For this exercise, the Grüneisen parameter, linear thermal expansion coefficient at 300 K and formation energy of 9 crystals with the antifluorite structure were calculated with PBEsol, using VASP, and collected in the table below.

| crystal | Grüneisen parameter at 300 K | linear thermal expansion at 300 K (×10⁻⁶/K) | formation energy (eV/atom) |
|---|---|---|---|
| Al2Pt | 1.5 | 8.2 | -0.8765 |
| In2Pd | 1.9 | 13.5 | -0.4069 |
| Rb2Te | 1.3 | 28.1 | -0.9862 |
| Rh2P | 2.0 | 7.1 | -0.8105 |
| Al2Cu | 1.5 | 11.8 | -0.1778 |
| Ga2Pd | 1.7 | 12.0 | -0.4436 |
| Ca2Pb | 1.3 | 15.4 | -0.5464 |
| Mg2Si | 1.3 | 14.0 | -0.1584 |
| Al2Pd | 1.5 | 9.6 | -0.6132 |

The linear thermal expansion coefficient at 300 K did not follow the formation energy in any clear way here. At one end of the range stood Mg2Si, with a formation energy of -0.1584 eV/atom, the highest formation energy in the table. At the other end stood Rb2Te, with -0.9862 eV/atom.